**Computed density of states near the Fermi level, change in volume per atom and distance to the site's neighbours of point defects in crystals that contain zirconium**

Below are the density of states near the Fermi level, change in volume per atom and distance to the site's neighbours of 11 point defects in crystals that contain zirconium. Every value was computed with r2SCAN+SOC using the unnamed plane-wave code.

| crystal | crystal structure | defect | DOS within 0.4 eV of the Fermi level (states/eV per atom) | change in volume (%) | mean distance to neighbours (Å) |
|---|---|---|---|---|---|
| ZrB2 | P6/mmm | W-doped, cell of 24 atoms | 0.17 | -2.377 | 2.5000 |
| Zr3TaC4 | Pm-3m | Nb-doped, cell of 32 atoms | 0.23 | -0.959 | 2.2705 |
| Zr3WMo2N6 | R3 | 16.7% Hf | 0.25 | -0.308 | 2.2609 |
| Zr2NbC2N | P-3m1 | W-doped, cell of 24 atoms | 0.25 | -0.889 | 2.2471 |
| Zr2TaSiC4 | P3m1 | Ga-doped, cell of 32 atoms | 0.28 | 1.044 | 2.1747 |
| ZrN | rock salt | Hf-doped, cell of 32 atoms | 0.31 | -0.228 | 2.2500 |
| ZrNi3 | P6_3/mmc | 25% Hf | 0.33 | -0.506 | 2.6507 |
| ZrHf3 | Pmm2 | 25% Nb | 0.91 | -1.487 | 3.1307 |
| Zr6In2Co | P-62m | Sc-doped, cell of 27 atoms | 1.04 | 0.154 | 3.2343 |
| Sc9ZrIn2 | P4/mmm | Y-doped, cell of 24 atoms | 1.30 | 1.288 | 3.2608 |
| ZrV2 | cubic Laves | 12.5% Hf | 1.79 | -0.144 | 3.0437 |

The distance to the site's neighbours and the density of states near the Fermi level go roughly together in this table, in that a larger distance to the site's neighbours usually comes with a higher density of states near the Fermi level. Comparing W-doped ZrB2 and Ga-doped Zr2TaSiC4 shows an exception. The distance to the site's neighbours is larger for W-doped ZrB2 (2.5000 Å) than for Ga-doped Zr2TaSiC4 (2.1747 Å). The density of states near the Fermi level, however, is lower for W-doped ZrB2 (0.17 states/eV per atom) than for Ga-doped Zr2TaSiC4 (0.28 states/eV per atom).

ZrV2 with 12.5% Hf has the highest density of states near the Fermi level in the table, at 1.79 states/eV per atom, while W-doped ZrB2 has the lowest density of states near the Fermi level, at 0.17 states/eV per atom. The mean density of states near the Fermi level is 0.25 states/eV per atom for the 3 crystals that contain carbon and 0.76 states/eV per atom for all the others.